## Lattice parameter a and density of crystals of space group P3_221

Below are 9 crystals of space group P3_221 with their lattice parameter a and density, all computed at the PBE+D3(BJ) level using CP2K 2026.2.

| crystal | a (Å) | density (g/cm³) |
|---|---|---|
| Te | 4.38 | 6.5 |
| GeTe2 | 6.37 | 5.9 |
| Se | 4.05 | 5.4 |
| GeSe2 | 6.06 | 4.9 |
| GeO2 | 4.99 | 4.2 |
| AlSbO4 | 5.10 | 4.0 |
| AlAsO4 | 4.97 | 3.4 |
| GeS2 | 5.79 | 3.4 |
| AlPO4 | 4.89 | 2.7 |

- The highest density in the table belongs to Te (6.5 g/cm³), the lowest to AlPO4 (2.7 g/cm³).
- Within this set, lattice parameter a and density appear unrelated.
- The series AlPO4 2.7 g/cm³, AlAsO4 3.4 g/cm³, AlSbO4 4.0 g/cm³ shows the density going up at each step down the group.